**Computed values of band gaps for crystals of space group R3m that contain oxygen**

The table lists the band gaps of 9 crystals of space group R3m that contain oxygen, as calculated with PBE in FLEUR MaX-R8.1. The geometries used here had been relaxed with PBEsol. The mean atomic mass is not a result of the calculations but follows directly from the formula.

```
crystal,mean atomic mass (u),band gap (eV)
Mg4Zn3O7,29.0,2.41
ZnGaTlO4,57.6,0.49
ScInCdO4,48.0,1.33
GaInCdO4,51.6,0.77
ZrSnO3,51.6,2.77
GaCuO2,41.3,0.00
AlCuO2,30.6,0.00
Li2Ta3MnO8,52.8,0.00
LiSbSO,44.2,1.48
```

For these crystals, the mean atomic mass cannot be judged from the band gap, as no clear trend is seen. The mean band gap amounts to 0.42 eV among the 3 crystals that contain gallium and to 1.33 eV among the rest. Such calculations give no indication of whether every one of these crystals can be made, and some of them exist only on paper.